The table lists the mean nearest-neighbour distance and surface energy of 11 films with (100) faces. All values were calculated with MACE-MPA-0 in MACE.

| crystal | crystal structure | film | mean nearest-neighbour distance (Å) | surface energy (J/m²) |
|---|---|---|---|---|
| SnSb(100) | I-4m2 | 5.9 Å | 3.0791 | 0.24 |
| InSb(100) | I-4m2 | 14.5 Å | 3.0242 | 0.28 |
| HfTiSi2Ge2(100) | C2 | 8.7 Å | 2.6148 | 1.45 |
| NbIrSi(100) | Pnma | 12.8 Å | 2.4924 | 2.93 |
| NiRuSi2(100) | P2_1 | 9.2 Å | 2.3709 | 1.61 |
| Cu2GeS3(100) | Imm2 | 3.7 Å | 2.2151 | 0.25 |
| Nb3B2(100) | P4/mbm | 9.2 Å | 2.1604 | 2.65 |
| MgZnO2(100) | Ama2 | 8.2 Å | 1.9410 | 1.31 |
| Mg4ZnO5(100) | C2/m | 4.3 Å | 1.8822 | 2.68 |
| LaC2(100) | I4/mmm | 9.7 Å | 1.7420 | 1.14 |
| Si2CN4(100) | Aea2 | 8.3 Å | 1.4790 | 1.24 |

In this table, the mean nearest-neighbour distance says little about the surface energy. The largest mean nearest-neighbour distance belongs to SnSb(100) (3.0791 Å). The smallest mean nearest-neighbour distance belongs to Si2CN4(100) (1.4790 Å).